I ran 13 crystals that contain germanium through VASP at the HSE06 level. The table gives their minimum direct gaps. Before these runs, the structures were relaxed with a different method, r2SCAN. The mean atomic mass column comes straight from the formula, not from the calculations.

```
crystal	structure	mean atomic mass (u)	minimum direct gap (eV)
TiSi2GeO8	Immm	25.39	3.431
Li2MoGeO6	R-3	27.85	3.843
GeF3	Fm-3m	32.41	5.807
Si9Ge	I-4	32.54	1.862
ZrTiGe2O6	Pmm2	38.03	3.201
Ge2SnO6	C222	40.00	4.451
Zn2Ge2SbAsP2	P1	66.83	1.252
SiGe7	P-43m	67.06	1.169
K3AuGe4	Pmmn	75.60	1.403
CaCu2GeTe4	I-42m	93.77	1.536
Sc2GeTe4	I-4m2	96.13	0.852
ScAuGe	half-Heusler	104.85	1.278
GeSn4Te4Se	R3m	113.68	0.604
```

Mean atomic mass and minimum direct gap tend to go opposite ways. Where the mean atomic mass is higher, the minimum direct gap is usually smaller. The trend breaks for CaCu2GeTe4 and Zn2Ge2SbAsP2. Their mean atomic masses are 93.77 u and 66.83 u, their minimum direct gaps 1.536 eV and 1.252 eV. So CaCu2GeTe4 has the higher mean atomic mass but a larger minimum direct gap.